**Computed shear modulus and bulk modulus of crystals of space group C2/m that contain oxygen**

The calculations covered 6 crystals of space group C2/m that contain oxygen. They were done in MACE 0.3.16 with MACE-MPA-0. The table records the shear modulus and bulk modulus for each.

```json
[
  {"crystal": "HfSiGe2O8", "shear modulus (GPa)": 126.5, "bulk modulus (GPa)": 216.46},
  {"crystal": "HfNbRu2O8", "shear modulus (GPa)": 65.3, "bulk modulus (GPa)": 200.06},
  {"crystal": "Mg4Zn3O7", "shear modulus (GPa)": 88.0, "bulk modulus (GPa)": 160.76},
  {"crystal": "VInCd2O6", "shear modulus (GPa)": 64.1, "bulk modulus (GPa)": 160.47},
  {"crystal": "Mg9ZnCd2O12", "shear modulus (GPa)": 83.2, "bulk modulus (GPa)": 145.93},
  {"crystal": "Lu4HfSe4O4", "shear modulus (GPa)": 40.7, "bulk modulus (GPa)": 78.05}
]
```

Bulk modulus and shear modulus tended to rise together. A higher bulk modulus usually came with a higher shear modulus. The tendency failed for HfNbRu2O8 and Mg4Zn3O7. HfNbRu2O8 had a higher bulk modulus (200.06 GPa against 160.76 GPa). But its shear modulus of 65.3 GPa was lower than the 88.0 GPa of Mg4Zn3O7.